# A table of density of states near the Fermi level and work function for films that contain nickel

This table gathers 18 films that contain nickel and gives the density of states near the Fermi level and work function of each, as revPBE predicts them in SIESTA. We take the structures as relaxed with PBEsol and do not relax them again.

```
crystal         crystal structure                     film  DOS within 0.2 eV of the Fermi level (states/eV per atom)  work function (eV)
NiCu(100)                    C2/m                   16.2 Å                                                      1.091                 4.9
CoNiSi4(101)               P4/mmm                   12.3 Å                                                      0.261                 4.8
Fe3Ni(111)             Cu3Au type                    6.1 Å                                                      1.073                 4.6
NiPtSi2(100)               Pmn2_1                    7.0 Å                                                      0.425                 4.6
NiSi(100)                    Pnma                    7.7 Å                                                      0.556                 4.6
MnCoNiPd(110)                Pmm2                    4.2 Å                                                      1.040                 4.5
CoNiSi2(001)                 P2_1                    8.8 Å                                                      0.490                 4.5
NiPdSi2(100)               Pmn2_1                   10.2 Å                                                      0.381                 4.4
Ni2Si(100)                   Pnma                    7.4 Å                                                      0.653                 4.4
CoNiSiGe(100)                P2_1                    4.5 Å                                                      0.613                 4.3
CrNi3(100)                 I4/mmm                    3.5 Å                                                      1.376                 4.3
Mn2CoNiP2(010)             P2_1/m                    5.1 Å                                                      0.682                 4.3
NiRuGe2(001)                 P2_1                   14.2 Å                                                      0.526                 4.2
CoNiPd(11-20)                P3m1                    5.2 Å                                                      1.163                 4.1
Al2CoNi(010)               Pmc2_1                   14.8 Å                                                      0.586                 4.0
Ni2SiGe(010)               Pmc2_1                   16.9 Å                                                      0.431                 4.0
Ni2CuSi3(111)                   –  12 Å, Cu at the surface                                                      0.317                 3.7
Fe4Ni(100)                   C2/m                   11.5 Å                                                      0.944                 3.6
```

Between CoNiSi4(101), at 0.261 states/eV per atom, and CrNi3(100), at 1.376 states/eV per atom, lie the densities of states near the Fermi level of all the other crystals. Knowing the work function of a crystal here tells us little about its density of states near the Fermi level. Among the crystals, 9 contain silicon. Their mean density of states near the Fermi level is 0.459 states/eV per atom, against 0.942 states/eV per atom for all the others.